Using SevenNet-0 in SevenNet, we computed the transverse speed of sound and mean nearest-neighbour distance of 7 crystals of space group Pmmm. The table summarizes these results.

\begin{tabular}{lrr}
\hline
crystal & transverse speed of sound (km/s) & mean nearest-neighbour distance (Å) \\
\hline
HfTaNb2O8 & 2.72 & 2.05 \\
Ni3Pd & 2.31 & 2.48 \\
Zr2SiSnO8 & 4.02 & 1.97 \\
Li2MgAg & 1.73 & 2.80 \\
Ti2SiSnO8 & 4.52 & 1.92 \\
FeCoPtRh & 2.36 & 2.62 \\
Hf2SiSnO8 & 3.51 & 1.97 \\
\hline
\end{tabular}

A larger mean nearest-neighbour distance usually goes with a lower transverse speed of sound in this set. FeCoPtRh and Ni3Pd form an exception. FeCoPtRh leads in mean nearest-neighbour distance, with 2.62 Å against 2.48 Å. Its transverse speed of sound is higher nonetheless, with 2.36 km/s against 2.31 km/s.